Calculations with MACE-MPA-0+D3(BJ) in MACE were carried out for 13 crystals of space group P4/mmm, and the resulting elastic constant C33 and transverse speed of sound are tabulated below.

```
crystal    C33 (GPa)  transverse speed of sound (km/s)
NaLaTi2O6      333.3                               4.4
NaTaSO2        232.6                               3.7
LaTi2AgO6      327.6                               3.7
KLaSn2O6       299.5                               3.7
NaLaZr2O6      335.1                               3.7
BaHfAl2O6      323.0                               3.6
Sr2ZrPbO6      275.1                               3.4
Ba2InSbO6      194.2                               3.3
NaLaHf2O6      343.5                               3.3
SrCaPCl        154.6                               3.2
BaSrTeO         88.0                               2.4
NaAgCl2         63.7                               1.8
K2PtI4          14.9                               1.2
```

- The transverse speed of sound ranges from 1.2 km/s for K2PtI4 to 4.4 km/s for NaLaTi2O6.
- The transverse speed of sound and the elastic constant C33 are seen to rise together in most cases, so that crystals with a higher transverse speed of sound tend to show a higher elastic constant C33.
- If NaTaSO2 is compared with NaLaHf2O6, the tendency is seen to be reversed. The transverse speed of sound of NaTaSO2 (3.7 km/s) is higher than that of NaLaHf2O6 (3.3 km/s), whereas its elastic constant C33 (232.6 GPa) is lower than that of NaLaHf2O6 (343.5 GPa).
- If the crystals that contain oxygen are taken separately, 10 in number, their mean transverse speed of sound is found to be 3.5 km/s, compared with 2.1 km/s for the remainder.
- If one element is taken down its group as in NaLaTi2O6 4.4 km/s, NaLaZr2O6 3.7 km/s, NaLaHf2O6 3.3 km/s, each step is accompanied by a fall in transverse speed of sound.